In the table below are the basal-plane phonon-limited electron mobility at 300 K and band gap of 7 crystals of space group I-42d that contain nitrogen. These values were not taken from elsewhere but calculated by us with r2SCAN in VASP. Mobilities combine HSE06 bands (VASP) with GGA electron–phonon couplings (Quantum ESPRESSO).

```
crystal  basal-plane phonon-limited electron mobility at 300 K (cm²/(V s))  band gap (eV)
MgSiN2                                                              290.73          4.042
BeGeN2                                                              560.29          3.788
InAlN2                                                              732.65          1.839
BeSiN2                                                             1621.10          4.213
GaAlN2                                                             1018.60          3.428
CdGeN2                                                              880.77          1.210
MgGeN2                                                              774.96          3.163
```

The largest band gap in the table belongs to BeSiN2 (4.213 eV), and the smallest to CdGeN2 (1.210 eV). Knowing the band gap of a crystal in this table tells us little about its basal-plane phonon-limited electron mobility at 300 K.